The table below holds the density of states near the Fermi level and defect formation energy for 17 point defects in crystals that contain antimony. All values are computed with PBEsol in Quantum ESPRESSO 7.5.

| crystal | crystal structure | defect | DOS within 0.4 eV of the Fermi level (states/eV per atom) | defect formation energy (eV) |
|---|---|---|---|---|
| YSb | rock salt | Li interstitial, cell of 33 atoms | 0.2 | 0.03 |
| SrHfNi2Sb2 | R3m | Sr vacancy, cell of 23 atoms | 0.3 | 2.76 |
| Mg14SiSb | P-6m2 | O interstitial, cell of 33 atoms | 0.4 | -4.47 |
| In2SbP | P3m1 | Sb-on-In antisite (next to 3 P and 1 Sb), cell of 36 atoms | 0.1 | 1.35 |
| CaZn2Sb2 | P-3m1 | Zn vacancy, cell of 29 atoms | 0.2 | 0.93 |
| Au5Sb | R32 | Au vacancy (next to 10 Au and 2 Sb), cell of 23 atoms | 0.3 | 0.38 |
| BaPtSb | P-6m2 | Sb interstitial, cell of 25 atoms | 0.4 | 1.28 |
| In2Au2BiSb | P-4m2 | In vacancy (site 1 of 2), cell of 23 atoms | 0.4 | 1.08 |
| LiMgSb | half-Heusler | Sb vacancy, cell of 23 atoms | 0.2 | 2.32 |
| Ga3Sb2P | P3m1 | P vacancy, cell of 23 atoms | 0.3 | 2.19 |
| MgCuSb | I-4m2 | Cu vacancy, −1.5% biaxial strain in the (001) plane, cell of 23 atoms | 0.2 | 0.06 |
| Pt7Sb | Fm-3m | Pt vacancy (next to 12 Pt), cell of 31 atoms | 1.0 | 1.27 |
| LaYCu2Sb4 | P4mm | La vacancy, cell of 31 atoms | 0.4 | 4.13 |
| Na2Ti2Sb2O | I4/mmm | Na-on-Ti antisite, cell of 35 atoms | 0.4 | 1.70 |
| InPd2Sb | P4/mmm | Pd-on-In antisite, cell of 32 atoms | 0.4 | 0.13 |
| Cu8Sb3As | P4mm | Cu vacancy (site 3 of 6), cell of 23 atoms | 0.3 | 0.16 |
| AlIn3SbN3 | Pmm2 | Al-on-Sb antisite, cell of 32 atoms | 0.1 | 0.19 |

The defect formation energy and the density of states near the Fermi level do not follow each other in any clear way here. Although the Sb interstitial in BaPtSb (1.28 eV) and the Pt vacancy in Pt7Sb (1.27 eV) are close in defect formation energy, their density of states near the Fermi level differs clearly, with 0.4 states/eV per atom for the Sb interstitial in BaPtSb against 1.0 states/eV per atom for the Pt vacancy in Pt7Sb. In this table the La vacancy in LaYCu2Sb4 reaches the highest defect formation energy, 4.13 eV, while the O interstitial in Mg14SiSb has the lowest defect formation energy, -4.47 eV. Of the crystals in the table, 3 contain magnesium. Their mean defect formation energy is -0.70 eV, while the others average 1.26 eV.

For the defects, the charge is zero and the reference for exchanged atoms is the pure elements.